For 6 crystals that contain nickel, the Fermi velocity, product of resistivity and mean free path, density and Drude plasma energy listed here were obtained from calculations with PBE, carried out in VASP.

```
crystal  structure  mean Fermi velocity (×10⁵ m/s)  resistivity × mean free path (×10⁻¹⁶ Ω m²)  density (g/cm³)  Drude plasma energy (eV)
NiCu2Ag       P4mm                             4.7                                        9.06            9.279                     5.675
Al2NiMo    Heusler                             4.0                                        7.08            6.300                     5.535
NiMo     CsCl type                             3.2                                        4.75            9.569                     6.541
Ni2PdPt       P4mm                             2.7                                        6.79           13.086                     5.877
Al2CoNi        R3m                             2.2                                        9.06            5.467                     5.153
MnCo2Ni       P4mm                             2.1                                        7.30            8.898                     4.448
```

Of the crystals in the table, Ni2PdPt has the highest density, at 13.086 g/cm³, and Al2CoNi the lowest, at 5.467 g/cm³. Crystals with a higher density tend, on the whole, to have a higher Drude plasma energy as well. An exception is found in Ni2PdPt and NiMo. The density of Ni2PdPt is higher (13.086 g/cm³ against 9.569 g/cm³), but its Drude plasma energy, at 5.877 eV, is lower than that of NiMo, at 6.541 eV. With PBE, volumes tend to come out slightly too large. The densities are correspondingly somewhat too low.